Calculated band gaps for crystals of space group P3m1

Using ABINIT with LDA, band gaps were calculated for 7 crystals of space group P3m1. The table gives the results. The crystal structures were relaxed beforehand with r2SCAN. Mean atomic masses come from the formulas, not from the calculations.

| crystal | band gap (eV) | mean atomic mass (u) |
|---|---|---|
| Hg3SeS2 | 0.000 | 124.14 |
| GaAlN2 | 2.943 | 31.18 |
| Cd3SeS2 | 0.454 | 80.05 |
| Ga2InBN4 | 1.044 | 40.14 |
| TiTaMoC3 | 0.000 | 60.13 |
| Zn3SeS2 | 1.327 | 56.54 |
| AlGa2SbAs2 | 0.000 | 73.01 |

Going down the group, with one element exchanged at each step, the band gap falls every time: Zn3SeS2 1.327 eV, Cd3SeS2 0.454 eV, Hg3SeS2 0.000 eV. A larger band gap tends to come with a lower mean atomic mass in this set. Cd3SeS2 and TiTaMoC3 go against this: Cd3SeS2 has the larger band gap (0.454 eV against 0.000 eV), yet its mean atomic mass is higher, 80.05 u against 60.13 u.